### A look at density of states near the Fermi level and mean nearest-neighbour distance across crystals of space group P3m1 that contain carbon

Below you'll find the density of states near the Fermi level and mean nearest-neighbour distance of 20 crystals of space group P3m1 that contain carbon. Everything was calculated in the unnamed code at the PBEsol level. The mean atomic mass follows directly from the chemical formula, so no calculation was needed for it.

| crystal | mean atomic mass (u) | DOS within 0.2 eV of the Fermi level (states/eV per atom) | mean nearest-neighbour distance (Å) |
|---|---|---|---|
| Hf3Al2WC2 | 100 | 0.3 | 2.3692 |
| AlWMoC | 80 | 0.6 | 2.3070 |
| HfMoPC | 79 | 0.4 | 2.3026 |
| HfTiPC | 67 | 0.6 | 2.2946 |
| Ti3Al2WC2 | 51 | 0.4 | 2.2687 |
| ZrHf2CN2 | 81 | 0.3 | 2.2520 |
| Zr2NbCN2 | 53 | 0.3 | 2.2449 |
| HfTaNbC3 | 81 | 0.3 | 2.2355 |
| HfTaC | 124 | 0.9 | 2.2091 |
| ZrWC | 96 | 0.6 | 2.1778 |
| Si7C | 26 | 0.1 | 2.1777 |
| Si4GeC | 33 | 0.2 | 2.1309 |
| ZrV2CN2 | 39 | 0.6 | 2.0986 |
| NbSi3Ge2C2 | 43 | 0.4 | 2.0392 |
| Si3Sn2C3 | 45 | 0.3 | 2.0327 |
| Cr3RuCN3 | 39 | 0.7 | 1.9850 |
| MoGeC2 | 48 | 0.4 | 1.9765 |
| VGaC2 | 36 | 0.3 | 1.9414 |
| NbSi3C4 | 28 | 0.4 | 1.9148 |
| WSi2C3 | 46 | 0.3 | 1.9072 |

In most cases, a crystal with a larger mean nearest-neighbour distance also has a higher mean atomic mass. Si7C and WSi2C3 don't follow the trend. The mean nearest-neighbour distance of Si7C is 2.1777 Å, that of WSi2C3 1.9072 Å, yet Si7C has the lower mean atomic mass: 26 u against 46 u.

Not all of these crystals are known to be makeable. Some exist only on paper, and calculations like these don't settle the question.